Band gap, surface energy, electron affinity and mean nearest-neighbour distance for a set of films that contain nitrogen

The table below lists the band gap, surface energy, electron affinity and mean nearest-neighbour distance of 12 films that contain nitrogen, calculated with r2SCAN+rVV10 in the unnamed code.

| crystal | crystal structure | film | band gap (eV) | surface energy (J/m²) | electron affinity (eV) | mean nearest-neighbour distance (Å) |
|---|---|---|---|---|---|---|
| SiGeN2O(010) | Cm | 9.0 Å | 2.4 | 2.20 | 4.4 | 1.6818 |
| ZnMoN2(11-20) | P6_3/mmc | 5.8 Å | 0.2 | 3.01 | 3.9 | 1.9164 |
| Al2PN(11-20) | P3m1 | 5.2 Å | 1.8 | 0.93 | 3.7 | 1.9581 |
| ScInN2(110) | P4/mmm | 11.4 Å | 0.4 | 1.34 | 3.5 | 2.2388 |
| AlN(110) | zinc blende | 9.3 Å | 3.1 | 2.72 | 2.8 | 1.8400 |
| YScInN3(110) | I4mm | 4.7 Å | 0.9 | 1.21 | 2.7 | 2.2184 |
| ScN(110) | zinc blende | 8.6 Å | 1.7 | 1.89 | 2.0 | 2.0508 |
| Y2ScGaN4(11-20) | R3m | 6.6 Å | 1.5 | 2.10 | 2.0 | 2.0786 |
| MgCN2(11-20) | P6_3/mmc | 6.5 Å | 3.8 | 0.94 | 1.8 | 1.4381 |
| ScAlN2(010) | Pna2_1 | 13.7 Å | 3.0 | 2.09 | 1.8 | 1.9064 |
| LaY4N5(11-20) | R-3m | 3.5 Å | 1.0 | 1.69 | 1.7 | 2.1685 |
| KCSN(010) | Pbcm | 16.4 Å | 4.6 | 0.30 | 1.6 | 1.7119 |

The mean nearest-neighbour distance is largest for ScInN2(110) and smallest for MgCN2(11-20), with values of 2.2388 Å and 1.4381 Å. As a rule, though with some exceptions, the crystals with the larger band gaps have the smaller mean nearest-neighbour distances. For Y2ScGaN4(11-20) (band gap 1.5 eV, mean nearest-neighbour distance 2.0786 Å) and ZnMoN2(11-20) (band gap 0.2 eV, mean nearest-neighbour distance 1.9164 Å), the tendency fails: the larger band gap belongs to Y2ScGaN4(11-20), yet its mean nearest-neighbour distance is larger.